Calculated volume per atom and density in crystals of the CsCl type

Here 13 crystals of the CsCl type are listed with volume per atom and density. These values were calculated in VASP 6.6.1 with PBEsol. No calculation enters the mean atomic mass. It is fixed by the composition.

| crystal | volume per atom (Å³) | mean atomic mass (u) | density (g/cm³) |
|---|---|---|---|
| BePd | 10.95 | 58 | 8.75 |
| NbP | 14.60 | 62 | 7.04 |
| GaSb | 22.09 | 96 | 7.20 |
| IrO | 10.67 | 104 | 16.20 |
| PbO | 15.75 | 112 | 11.77 |
| PbS | 22.95 | 120 | 8.66 |
| MnHg | 17.13 | 128 | 12.38 |
| CsI | 45.97 | 130 | 4.69 |
| GdCd | 25.64 | 135 | 8.73 |
| BiAs | 23.94 | 142 | 9.85 |
| PbSe | 25.42 | 143 | 9.35 |
| YHg | 24.64 | 145 | 9.76 |
| PbTe | 29.99 | 167 | 9.27 |

A larger volume per atom mostly goes with a higher mean atomic mass. This is a tendency, not a strict rule. The tendency fails for CsI and YHg. The volume per atom is 45.97 Å³ for CsI and 24.64 Å³ for YHg. The mean atomic mass is 130 u for CsI and 145 u for YHg, so that of CsI is lower. In the series PbO 15.75 Å³, PbS 22.95 Å³, PbSe 25.42 Å³, PbTe 29.99 Å³, one element moves down a group. The volume per atom grows with every step. The volume per atom ranges from 10.67 Å³ for IrO to 45.97 Å³ for CsI.